Calculated minimum direct gap, refractive index and static permittivity for a set of crystals that contain caesium

Using PBEsol within Quantum ESPRESSO, we calculated the minimum direct gap, refractive index and static permittivity of 12 crystals that contain caesium. The results are collected in the table. Calculations of this sort leave open whether all the crystals can be produced, as some of them have not been realised beyond theory.

```
crystal,minimum direct gap (eV),long-wavelength refractive index,static relative permittivity
Cs2PdCl6 (Fm-3m),1.38,1.88,5.97
Cs2TiAg2S4 (P4_2/mcm),1.84,2.27,8.60
CsH (rock salt),2.07,1.82,9.65
Cs2AgBiBr6 (Fm-3m),2.22,2.34,15.59
CsCdCl3 (cubic perovskite),2.24,1.90,12.88
CsSbP2O8 (P-3),3.27,1.69,7.39
Cs2AlAgF6 (Fm-3m),3.36,1.61,8.29
Cs2IBr (P4/mmm),4.01,1.83,8.20
CsAlO2 (Fd-3m),4.41,1.82,15.67
CsAsF6 (R-3),5.10,1.44,5.38
CsF (rock salt),5.64,1.56,10.02
Cs2NaYF6 (Fm-3m),7.08,1.53,9.52
```

Of all entries, Cs2NaYF6 shows the largest minimum direct gap, 7.08 eV, whereas the minimum direct gap of Cs2PdCl6, 1.38 eV, is the smallest. The minimum direct gap generally runs counter to the refractive index, being smaller in crystals whose refractive index is higher. One departure from the trend concerns Cs2AgBiBr6 and Cs2PdCl6: the refractive index of Cs2AgBiBr6 is higher (2.34 versus 1.88), yet its minimum direct gap (2.22 eV) is larger than that of Cs2PdCl6 (1.38 eV).